Results for crystals that contain selenium: transverse speed of sound and volume per atom

Below are 9 crystals that contain selenium with their transverse speed of sound and volume per atom. All values were calculated with Stillinger-Weber using LAMMPS.

| crystal | structure | transverse speed of sound (km/s) | volume per atom (Å³) |
|---|---|---|---|
| Zn4TeSe2S | P1 | 2.572 | 23.6 |
| Zn4Cd2TeSe2S3 | Cm | 2.567 | 23.8 |
| Zn3Hg2SeS4 | R3m | 2.235 | 22.4 |
| Cd3Hg3SeS5 | P3m1 | 2.176 | 25.4 |
| Zn2HgSe2S | I-4m2 | 2.105 | 23.5 |
| Zn5HgTe4Se2 | P3m1 | 1.979 | 27.2 |
| Cd6HgTe6Se | Cm | 1.807 | 33.0 |
| CdHgTeSe | I-4m2 | 1.689 | 30.8 |
| Cd2Hg3Te3Se2 | Cm | 1.603 | 31.3 |

At 33.0 Å³, the volume per atom of Cd6HgTe6Se is the largest volume per atom here. The smallest volume per atom is that of Zn3Hg2SeS4, at 22.4 Å³. On the whole, a higher transverse speed of sound goes along with a smaller volume per atom in this table.

Compare Zn4TeSe2S with Zn3Hg2SeS4. Although the transverse speed of sound of Zn4TeSe2S is higher (2.572 km/s against 2.235 km/s), its volume per atom is larger, at 23.6 Å³ against 22.4 Å³. A further case is Zn4Cd2TeSe2S3 compared with Zn2HgSe2S. With 2.567 km/s against 2.105 km/s, the transverse speed of sound of Zn4Cd2TeSe2S3 is higher, yet its volume per atom is larger: 23.8 Å³ for Zn4Cd2TeSe2S3 and 23.5 Å³ for Zn2HgSe2S.